### Calculated maximum atomic spin moment and volume per atom of crystals that contain nickel

Calculated maximum atomic spin moment and volume per atom are given for 12 crystals that contain nickel. The calculations used PBE+U and were run in SIESTA 5.4.2. The column of mean atomic mass is included for reference and is determined by composition alone.

| crystal | max. spin moment of an atom (μB) | volume per atom (Å³) | mean atomic mass (u) |
|---|---|---|---|
| NaNiO2 (C2/m) | 1.056 | 10.283 | 28.42 |
| K2NiO2 (I4/mmm) | 1.452 | 20.478 | 33.78 |
| NiO (R-3m) | 1.669 | 9.476 | 37.35 |
| CdNiO2 (R-3m) | 1.726 | 11.507 | 50.78 |
| K2NiF4 (I4/mmm) | 1.773 | 15.562 | 30.41 |
| NiCO3 (R-3c) | 1.774 | 9.346 | 23.74 |
| KNaNiF4 (I4mm) | 1.779 | 14.743 | 28.11 |
| NiF2 (rutile) | 1.788 | 11.453 | 32.23 |
| TiNiF6 (Fm-3m) | 1.820 | 15.135 | 27.57 |
| ZrNiF6 (Fm-3m) | 1.820 | 16.694 | 32.99 |
| MnNiO3 (R-3) | 3.047 | 9.877 | 32.33 |
| MnNiF4 (Cmmm) | 4.679 | 12.417 | 31.60 |

MnNiF4 has the largest maximum atomic spin moment in this set (4.679 μB). The smallest value is that of NaNiO2 (1.056 μB). Sorting the crystals by maximum atomic spin moment gives no systematic ordering of the mean atomic mass.